### Films that contain titanium and their work function and density of states near the Fermi level

The calculations used WC in SIESTA and cover 7 films that contain titanium. For each, the table gives the work function and density of states near the Fermi level. Before these calculations, the structures were relaxed with LDA, which is a different method.

```
crystal          crystal structure                     film  work function (eV)  DOS within 0.2 eV of the Fermi level (states/eV per atom)
TiN(110)                 rock salt                    8.9 Å                 2.9                                                      0.366
Ti3NbN4(11-20)                R-3m                    7.4 Å                 3.0                                                      0.515
HfTi2CN2(10-10)              P-3m1                    5.3 Å                 3.6                                                      0.521
Ti4Al(10-10)                     –  13 Å, Al at the surface                 4.4                                                      0.974
TiAg(110)                   P4/nmm                    4.0 Å                 3.6                                                      1.212
Ti4Ta(10-10)                     –  13 Å, Ta at the surface                 3.8                                                      1.333
Ti4Nb(10-10)                     –  13 Å, Nb at the surface                 3.7                                                      1.380
```

On the whole, the density of states near the Fermi level and the work function rise together, with a higher density of states near the Fermi level mostly matching a larger work function. Ti4Nb(10-10) and Ti4Al(10-10) run against this tendency. Ti4Nb(10-10) has the higher density of states near the Fermi level of the two (1.380 states/eV per atom against 0.974 states/eV per atom), yet its work function is smaller (3.7 eV against 4.4 eV). The work function is largest for Ti4Al(10-10) and smallest for TiN(110).